## Calculated band gap, transverse speed of sound and effective electron mass for crystals that contain calcium

Below are band gap, transverse speed of sound and effective electron mass for 10 crystals that contain calcium. All values come from PBEsol calculations run in VASP.

\begin{tabular}{lrrrr}
\hline
crystal & structure & band gap (eV) & transverse speed of sound (km/s) & electron mass (mₑ) \\
\hline
CaMg2CdSe4 & Cm & 1.89 & 1.56 & 0.185 \\
CaMg2SbAs & P-3m1 & 0.89 & 2.90 & 0.485 \\
CaSi2O5 & C2/c & 4.89 & 4.40 & 0.442 \\
Ca4PdS6 & R-3c & 0.69 & 2.60 & 0.345 \\
Ca3SnTe4 & Pm-3m & 0.44 & 2.20 & 0.088 \\
CaAg2S2 & P-3m1 & 0.77 & 2.38 & 0.150 \\
CaZn2SeS2 & Imm2 & 1.80 & 1.69 & 0.223 \\
CaBe2N2 & P-3m1 & 1.83 & 6.79 & 0.613 \\
Ca3ZnO4 & Pm-3m & 1.12 & 4.42 & 0.197 \\
Sr3CaS4 & Pm-3m & 2.25 & 3.22 & 0.400 \\
\hline
\end{tabular}

A larger effective electron mass tends to come with a higher transverse speed of sound. Compare CaMg2SbAs and Ca3ZnO4. With 0.485 mₑ, the effective electron mass of CaMg2SbAs is larger than the 0.197 mₑ of Ca3ZnO4, yet its transverse speed of sound, 2.90 km/s, is lower than 4.42 km/s. A further case is CaMg2CdSe4 against Ca3SnTe4. Although CaMg2CdSe4 has the larger effective electron mass (0.185 mₑ versus 0.088 mₑ), its transverse speed of sound is lower, at 1.56 km/s compared with 2.20 km/s for Ca3SnTe4.